We calculated the formation energy, longitudinal speed of sound and maximum zone-centre phonon frequency without LO shift of 11 crystals that contain aluminium with MACE-MPA-0+D3(BJ), using MACE. The results are summarized in the table.

```
crystal             formation energy (eV/atom)  longitudinal speed of sound (km/s)  max. phonon at Γ, no LO shift (cm⁻¹)
Al2In2Bi3P (Pmm2)                         0.03                               3.291                                375.38
ScAl2InS6 (Cm)                           -1.21                               5.366                                427.96
Al4SbAs2P (P3m1)                         -0.34                               5.930                                439.21
AlAs (zinc blende)                       -0.43                               6.099                                340.99
LaYScAlO6 (R3)                           -3.64                               7.172                                700.61
Sc2AlGa2N5 (C2/m)                        -1.14                               8.092                                632.58
Al2SiGeO7 (Cm)                           -2.77                               8.478                               1097.79
Sc2AlInN4 (P2/m)                         -1.29                               8.603                                638.35
ScAlO3 (C2/m)                            -3.42                               8.807                                748.89
YSc2Al2N5 (R3m)                          -1.64                               9.074                                708.68
Al3PN2 (Imm2)                            -1.09                               9.146                                622.84
```

The longitudinal speed of sound is highest for Al3PN2 and lowest for Al2In2Bi3P, with values of 9.146 km/s and 3.291 km/s. In most cases, a crystal whose maximum zone-centre phonon frequency without LO shift is higher also has a higher longitudinal speed of sound. One exception is Al2SiGeO7. Its maximum zone-centre phonon frequency without LO shift of 1097.79 cm⁻¹ is higher than the 622.84 cm⁻¹ of Al3PN2, but its longitudinal speed of sound, 8.478 km/s, is lower than that of Al3PN2, 9.146 km/s. ScAl2InS6 and AlAs likewise depart from the pattern. The maximum zone-centre phonon frequency without LO shift is higher for ScAl2InS6 (427.96 cm⁻¹) than for AlAs (340.99 cm⁻¹), whereas the longitudinal speed of sound is lower for ScAl2InS6 (5.366 km/s) than for AlAs (6.099 km/s). Of the crystals listed, 4 contain nitrogen. Their mean longitudinal speed of sound is 8.729 km/s, compared with 6.449 km/s for the others. The calculations do not settle whether these crystals can all be made, and some are purely hypothetical.